## Calculated volume per atom and density for crystals of space group Pmmn that contain silicon

Below are 17 crystals of space group Pmmn that contain silicon. For each one, the table shows the volume per atom and density that come out of our r2SCAN calculations in VASP 6.6.1.

```
crystal    volume per atom (Å³)  density (g/cm³)
Ni4SiGe                   11.09            8.371
Pd4SiGe                   14.57           10.002
TiTaSiGe                  15.69            8.719
K3AuSi4                   29.17            3.035
NiSi                      11.32            6.367
CoSi                      10.95            6.598
NiPdSi2                   12.87            7.140
SiGeSn2O8                 10.33            6.245
Hf2SiC                    15.63           10.550
CoNiSi4                   12.63            5.039
PtSi                      14.54           12.747
ZrTiSi4                   15.49            4.494
TiSiGe2O8                  9.23            5.233
TiVSiGe                   14.37            5.766
Ti2SiC                    13.25            4.255
PdSi                      14.23            7.849
SiGe2SnO8                  9.63            6.035
```

If we scan the density column, PtSi comes out on top and K3AuSi4 ends up at the bottom. We find no clear link between volume per atom and density across this table.

Density is the mean atomic mass divided by the volume per atom. With the mass in u and the volume in Å³, we multiply by 1.6605 to get g/cm³. Compare TiTaSiGe and ZrTiSi4. Their volume per atom is nearly equal (15.69 Å³ and 15.49 Å³), while their density is clearly apart (8.719 g/cm³ and 4.494 g/cm³).